This table collects the work function and maximum atomic spin moment of 13 films with (001) faces. Each value was calculated in the unnamed plane-wave code with r2SCAN. The geometries had been optimized with PBEsol prior to the calculations reported here.

| crystal | crystal structure | film | work function (eV) | max. spin moment of an atom (μB) |
|---|---|---|---|---|
| Sr2VO4(001) | I4/mmm | 6.3 Å | 2.0 | 0.76 |
| FeOsMoB4(001) | – | 12 Å, Os at the surface | 5.2 | 0.99 |
| NiPd(001) | C2/m | 17.3 Å | 4.7 | 1.02 |
| TiAlCo(001) | – | 8 Å, Ti at the surface | 3.9 | 1.10 |
| NiPt3(001) | C2/c | 8.9 Å | 5.5 | 1.19 |
| ZnAlCo4Cu2(001) | – | 8 Å, Zn at the surface | 4.7 | 1.87 |
| CoCu3(001) | C2/c | 7.0 Å | 4.5 | 1.93 |
| Co2Cu(001) | P2/m | 18.2 Å | 4.9 | 1.96 |
| CoNiRh2(001) | – | 8 Å, Ni at the surface | 4.7 | 2.18 |
| Nb4CrN5(001) | I4/mmm | 11.0 Å | 3.1 | 2.54 |
| FeGe(001) | P2_13 | 4.6 Å | 4.6 | 2.64 |
| FeCo(001) | – | 8 Å, Fe at the surface | 4.9 | 3.07 |
| MnSe2(001) | Pa-3 | 5.8 Å | 4.8 | 3.37 |

Knowing the maximum atomic spin moment of a crystal in this table gives no clear indication of its work function. Among these crystals, MnSe2(001) has the largest maximum atomic spin moment, at 3.37 μB, and Sr2VO4(001) the smallest, at 0.76 μB.